# Calculated band gaps of crystals of space group P6_3mc

For 8 crystals of space group P6_3mc, the band gaps are given in the following table. The values were obtained from calculations with AM05 in SIESTA. For the relaxation of the crystal structures, which was done before these calculations, r2SCAN had been used. It should be kept in mind that the mean atomic mass follows from the formula and is not a result of the calculations. It should be remembered that AM05 usually gives band gaps that are smaller than the measured values.

<table>
<tr><th>crystal</th><th>mean atomic mass (u)</th><th>band gap (eV)</th></tr>
<tr><td>SiGeO4</td><td>27</td><td>4.36</td></tr>
<tr><td>SnSiO4</td><td>35</td><td>2.94</td></tr>
<tr><td>HfSiC2</td><td>58</td><td>1.04</td></tr>
<tr><td>TiSiC2</td><td>25</td><td>0.97</td></tr>
<tr><td>Ga2InP3</td><td>58</td><td>0.93</td></tr>
<tr><td>ZrSiC2</td><td>36</td><td>0.68</td></tr>
<tr><td>WMo3N4</td><td>66</td><td>0.00</td></tr>
<tr><td>YAgSn</td><td>105</td><td>0.00</td></tr>
</table>

A single element is replaced by the next one down its group in the series TiSiC2 0.97 eV, ZrSiC2 0.68 eV, HfSiC2 1.04 eV. Here the band gap does not change in one direction throughout. In general, the band gap tends to be smaller where the mean atomic mass is higher. This is a tendency, not a strict rule. An exception to this tendency is formed by SnSiO4 and TiSiC2. The mean atomic mass of SnSiO4 is higher (35 u against 25 u), yet its band gap (2.94 eV) is larger than that of TiSiC2 (0.97 eV). The 5 crystals that contain silicon have a mean band gap of 2.00 eV. For the others, a mean of 0.31 eV is found.